## Volume per atom, density of states near the Fermi level and density in crystals that contain silver

Here we look at 7 crystals that contain silver. The table shows their volume per atom, density of states near the Fermi level and density. We calculated these values with r2SCAN+SOC, using the unnamed code. The mean atomic mass was not computed by the program. It is simply worked out from the formula.

```
crystal    structure  volume per atom (Å³)  DOS within 0.2 eV of the Fermi level (states/eV per atom)  mean atomic mass (u)  density (g/cm³)
AgC6          P6/mmm                13.914                                                       0.12                  25.7            3.068
Cu5Ag         P4/mmm                12.455                                                       0.29                  70.9            9.457
CuAg            Pmmn                14.557                                                       0.28                  85.7            9.777
Ag3Sn           Pmmn                18.798                                                       0.25                 110.6            9.768
AgPtW3Mo3       Pmmm                15.628                                                       0.64                 142.8           15.172
AgPt            Pmmn                16.189                                                       0.39                 151.5           15.538
AgAu            Pmmn                17.318                                                       0.25                 152.4           14.615
```

Which crystal has the highest density of states near the Fermi level? The answer is AgPtW3Mo3, with 0.64 states/eV per atom. The lowest density of states near the Fermi level is found for AgC6, with 0.12 states/eV per atom. The density and the density of states near the Fermi level tend to move together. Where the density is higher, the density of states near the Fermi level is usually higher too. A few crystals may not follow this. Here is one exception. The density of AgAu is 14.615 g/cm³, and that of Cu5Ag is 9.457 g/cm³. So AgAu has the higher density. But the density of states near the Fermi level of AgAu is lower: 0.25 states/eV per atom, compared with 0.29 states/eV per atom for Cu5Ag.